### Crystals of space group I-4: effective hole mass, band gap and lattice parameter c

For 6 crystals of space group I-4, effective hole mass, band gap and lattice parameter c were computed. The method was HISS, and the program was the unnamed code. The table shows the results.

| crystal | hole mass (mₑ) | band gap (eV) | c (Å) |
|---|---|---|---|
| LiGa2AgSe4 | 0.5 | 2.8 | 10.853 |
| MgCuAgSiSe4 | 0.5 | 2.4 | 11.355 |
| MgBeSi2As4 | 0.3 | 2.1 | 10.831 |
| MgBeGe2As4 | 0.2 | 1.7 | 11.108 |
| CdCuAgGeTe4 | 0.2 | 1.0 | 12.276 |
| MgBePb2As4 | 0.1 | 0.7 | 11.955 |

LiGa2AgSe4 has the largest band gap in the table, 2.8 eV. The smallest band gap belongs to MgBePb2As4, with 0.7 eV. Crystals with a larger band gap mostly have a larger effective hole mass as well.